Elastic constant C13 and shear modulus of crystals of four elements

Calculations with PET-OMAD-S in UPET provide the elastic constant C13 and shear modulus of the 11 crystals of four elements shown in the table below.

| crystal | structure | C13 (GPa) | shear modulus (GPa) |
|---|---|---|---|
| Ta2NbCN2 | P3m1 | 163.6 | 177.6 |
| Hf3TiCN3 | P4mm | 98.5 | 164.7 |
| Y3Al2InN6 | P3m1 | 86.1 | 33.8 |
| In8As4PN3 | R3m | 48.2 | 24.4 |
| AlGa3InP5 | R3m | 40.3 | 39.8 |
| BaPb3Se2S2 | R-3m | 38.4 | 24.2 |
| ZnIn4P4S | R3m | 36.9 | 30.5 |
| Ga3In2AuBi6 | P3m1 | 31.9 | 10.0 |
| AlBSbP | P3m1 | 31.5 | 48.8 |
| Ga3InSb3As | P3m1 | 26.6 | 23.0 |
| ZnCdAsCl | R3m | 9.7 | 12.4 |

The table shows a broad tendency for the elastic constant C13 to follow the shear modulus: where the shear modulus is higher, the elastic constant C13 is usually higher too. AlBSbP departs from this trend. Its shear modulus is higher than that of In8As4PN3 (48.8 GPa against 24.4 GPa), yet its elastic constant C13 is lower (31.5 GPa against 48.2 GPa).

The comparison of Ga3InSb3As with Ga3In2AuBi6 likewise departs from the trend. Here Ga3InSb3As exhibits the higher shear modulus (23.0 GPa versus 10.0 GPa), yet its elastic constant C13 of 26.6 GPa is lower than the 31.9 GPa found for Ga3In2AuBi6. Of the crystals in the table, 4 contain nitrogen. Their mean elastic constant C13 is 99.1 GPa, while that of the remaining crystals is 30.8 GPa. The elastic constant C13 ranges from 9.7 GPa for ZnCdAsCl to 163.6 GPa for Ta2NbCN2.